Calculated minimum direct gaps of crystals that contain selenium

Calculations with HSE06, run in VASP 6.6.1, provide the minimum direct gaps of the 18 crystals that contain selenium listed below. The crystal structures used in these calculations had previously been relaxed with r2SCAN. Mean atomic masses are fixed by the chemical formula and therefore require no calculation.

| crystal | mean atomic mass (u) | minimum direct gap (eV) |
|---|---|---|
| Al2Se2S (Imm2) | 48.79 | 3.30 |
| Cr4Se3S3 (R3) | 54.11 | 0.78 |
| Sc4Cu2AsPSe4 (C222) | 60.72 | 1.45 |
| MgCdSeS (Pmm2) | 61.94 | 2.64 |
| Al2TeSe4 (I4/m) | 71.06 | 2.64 |
| LaAg2SbSe2O2 (P4mm) | 83.29 | 0.97 |
| In3AgP2Se2 (P-4m2) | 84.03 | 0.93 |
| Cd6TeSeS4 (P3m1) | 84.11 | 0.77 |
| Cd8Se5S3 (C2/m) | 86.89 | 0.59 |
| GaInCdSe4 (P222) | 87.55 | 1.80 |
| ZnCd2Se3 (Cc) | 87.85 | 1.75 |
| LaAgSe2 (P2_12_12_1) | 101.18 | 2.44 |
| La2BeSb2Se (P-6m2) | 101.55 | 1.32 |
| WSe3 (P4/ncc) | 105.19 | 1.08 |
| CdHgSeS (P3m1) | 106.01 | 0.76 |
| LuAgSe2 (P2_12_12_1) | 110.20 | 2.11 |
| Cd4Te3Se (P-4m2) | 113.93 | 1.43 |
| Pb2SeS (P-4m2) | 131.36 | 1.48 |

Within this set, the mean atomic mass does not follow the minimum direct gap in any recognizable way.